vdW-DF-cx calculations in VASP gave the mean nearest-neighbour distance and Fermi velocity listed here for 14 crystals that contain molybdenum. Mean atomic masses were taken from the formulas and were not a result of the calculations.

\begin{tabular}{lrrrr}
\hline
crystal & structure & mean nearest-neighbour distance (Å) & mean atomic mass (u) & mean Fermi velocity (×10⁵ m/s) \\
\hline
NiMo & CsCl type & 2.566 & 77.32 & 3.4 \\
FeMo & CsCl type & 2.574 & 75.90 & 3.6 \\
WMoN2 & P3m1 & 1.986 & 76.95 & 3.7 \\
MoP & rock salt & 2.458 & 63.46 & 3.8 \\
TiMo & CsCl type & 2.710 & 71.91 & 4.2 \\
TaMoN2 & P-6m2 & 2.198 & 76.23 & 4.8 \\
MoSb & CsCl type & 2.853 & 108.86 & 4.9 \\
TaMoN2 & Imm2 & 2.179 & 76.23 & 5.0 \\
RuMo & WC type & 2.713 & 98.51 & 5.1 \\
InMo & CsCl type & 2.837 & 105.38 & 5.2 \\
CuMo & P4/mmm & 2.562 & 79.75 & 5.7 \\
MoP & WC type & 2.446 & 63.46 & 6.2 \\
MoN & WC type & 2.171 & 54.98 & 6.3 \\
TaMo & CsCl type & 2.773 & 138.45 & 8.0 \\
\hline
\end{tabular}

At the top of the range in mean nearest-neighbour distance stood MoSb with 2.853 Å, and at the bottom WMoN2 with 1.986 Å. In most pairs of crystals, the one with the higher mean atomic mass also had the larger mean nearest-neighbour distance. The comparison of WMoN2 with MoP (rock salt) ran the other way. With 76.95 u against 63.46 u, WMoN2 had the higher mean atomic mass, yet its mean nearest-neighbour distance of 1.986 Å was smaller than the 2.458 Å of MoP (rock salt). NiMo and WMoN2 had nearly the same mean atomic mass (77.32 u and 76.95 u) but clearly different mean nearest-neighbour distance: 2.566 Å against 1.986 Å.